**Table of crystals of space group P2 that contain oxygen with formation energy and maximum atomic spin moment**

I computed formation energy and maximum atomic spin moment for 10 crystals of space group P2 that contain oxygen with PBEsol, using Quantum ESPRESSO 7.5. The results are in the table. I took the mean atomic mass from the formula, not from the calculations.

```
crystal,formation energy (eV/atom),mean atomic mass (u),max. spin moment of an atom (μB)
MnCoW2O8,-1.841,50.80,3.736
VSn3O8,-1.867,44.59,0.747
HfNbVMoO8,-2.563,45.52,1.501
HfNbV2O8,-2.751,41.77,1.153
HfTiV2O8,-2.846,38.02,0.832
HfTi2WO8,-2.877,48.84,0.380
ZrHfTiMoO8,-2.943,45.13,0.900
HfTi2VO8,-3.039,37.76,0.711
Hf2TiNbO8,-3.191,52.15,0.337
Hf2TiTaO8,-3.238,59.48,0.491
```

The maximum atomic spin moment is largest for MnCoW2O8, with 3.736 μB, and smallest for Hf2TiNbO8, with 0.337 μB. Where the formation energy is higher, the maximum atomic spin moment is mostly larger as well. One exception: VSn3O8 has a higher formation energy than HfNbV2O8, -1.867 eV/atom against -2.751 eV/atom, but its maximum atomic spin moment is smaller, 0.747 μB against 1.153 μB. MnCoW2O8 and VSn3O8 have nearly the same formation energy, -1.841 eV/atom and -1.867 eV/atom, but clearly different maximum atomic spin moments: 3.736 μB and 0.747 μB. The 6 crystals that contain titanium have a mean maximum atomic spin moment of 0.609 μB. The others average 1.784 μB. I cannot tell from these calculations whether every crystal here can be made. Some of them exist only on paper.